This table holds calculated band gaps for 11 crystals of space group R3 that contain oxygen. The method is HSE06@PBE, and the program is GPAW 26.7.0. All crystal structures had first been relaxed with PBEsol. Unlike the other columns, mean atomic mass is taken from the formula rather than calculated.

```
crystal,mean atomic mass (u),band gap (eV)
Y3GaO6,43.2,6.0
Li7NbO6,17.0,5.8
Nb2PbO6,54.3,4.5
MgCdGe2O6,37.8,4.2
Ga3In3WO12,48.9,3.7
HfAl2SnO6,44.7,3.7
TaNbAg2O6,58.6,3.6
Nb2SnO6,44.5,3.6
Nb2GeO6,39.4,3.5
Al2SiSnO6,29.7,3.0
In3SbO6,56.2,2.2
```

No clear link between mean atomic mass and band gap appears here. In the series Nb2GeO6 3.5 eV, Nb2SnO6 3.6 eV, Nb2PbO6 4.5 eV, one element moves down its group and the band gap rises at each step.